Listed are 12 films with (010) faces and their surface energy and density of states near the Fermi level. The calculations used PBE and were carried out in the unnamed code.

\begin{tabular}{lrrrr}
\hline
crystal & crystal structure & film & surface energy (J/m²) & DOS within 0.2 eV of the Fermi level (states/eV per atom) \\
\hline
VNiPt(010) & Imm2 & 11.0 Å & 2.74 & 1.274 \\
TiW2(010) & Cmmm & 20.2 Å & 2.65 & 1.023 \\
TiNbMo2(010) & Imm2 & 4.5 Å & 2.36 & 1.376 \\
HfTiSi2(010) & Pmc2\_1 & 15.4 Å & 2.36 & 0.624 \\
HfNbN2(010) & C2/m & 4.6 Å & 2.35 & 0.728 \\
ZrHfSi2(010) & Pmc2\_1 & 15.9 Å & 2.28 & 0.586 \\
HfTiSi4(010) & Amm2 & 3.6 Å & 1.94 & 0.931 \\
Al6CoIr5(010) & Cmmm & 6.4 Å & 1.92 & 0.517 \\
TiTaAl4(010) & Amm2 & 7.9 Å & 1.77 & 0.518 \\
NiPdSi2(010) & Pmc2\_1 & 5.9 Å & 1.68 & 0.571 \\
Ni2SiGe(010) & P2\_1/m & 5.1 Å & 1.53 & 0.508 \\
NiPdSiGe(010) & Pmn2\_1 & 5.7 Å & 1.22 & 0.561 \\
\hline
\end{tabular}

As a rule here, the surface energy is higher in crystals whose density of states near the Fermi level is higher. Compare HfTiSi4(010) with HfTiSi2(010). With 0.931 states/eV per atom against 0.624 states/eV per atom, HfTiSi4(010) has the higher density of states near the Fermi level. Its surface energy, however, is lower, at 1.94 J/m² against 2.36 J/m². VNiPt(010) has the highest surface energy in the table, 2.74 J/m². The lowest surface energy belongs to NiPdSiGe(010), at 1.22 J/m². Of the crystals listed, 6 contain silicon. Their mean surface energy is 1.83 J/m², while the remaining crystals average 2.30 J/m².